## Calculated bulk modulus, longitudinal speed of sound, volume per atom and shear modulus of crystals that contain titanium

We calculated the bulk modulus, longitudinal speed of sound, volume per atom and shear modulus of 10 crystals that contain titanium. The method was rigid-ion Morse, and the program was LAMMPS 22 Jul 2025. The results are in the table.

```
crystal	structure	bulk modulus (GPa)	longitudinal speed of sound (km/s)	volume per atom (Å³)	shear modulus (GPa)
Ca6Ti2CoNiO12	R32	115.0	6.9	12.2	57.95
BaTiFe2O6	R3	153.1	6.6	11.9	66.37
Ba2TiSnO6	Fm-3m	158.6	6.4	13.4	88.36
Ba2SrTi3O9	Cmmm	164.5	7.0	12.6	89.33
Ba2CaTi3O9	P-3m1	166.3	7.3	12.4	89.50
Mg2ZrTiO6	P4/mmm	176.3	8.9	12.7	93.12
Zr2TiSnO8	Pmma	243.1	8.5	12.1	115.30
Zr2TiSiO8	I-4	247.3	8.7	10.5	104.35
TiGeO4	Cmmm	252.7	9.3	9.9	146.43
TiSiGe2O8	Pmmn	271.7	9.6	9.4	148.64
```

A higher longitudinal speed of sound generally went with a higher bulk modulus. This was a tendency, not a strict rule. The tendency failed for Ca6Ti2CoNiO12 and Ba2TiSnO6. Ca6Ti2CoNiO12 had a higher longitudinal speed of sound (6.9 km/s against 6.4 km/s). But its bulk modulus of 115.0 GPa was lower than the 158.6 GPa of Ba2TiSnO6. The highest longitudinal speed of sound belonged to TiSiGe2O8. It came to 9.6 km/s. The lowest belonged to Ba2TiSnO6, at 6.4 km/s. Among the crystals that contain barium, 4 in all, the longitudinal speed of sound averaged 6.8 km/s. The remaining crystals averaged 8.7 km/s.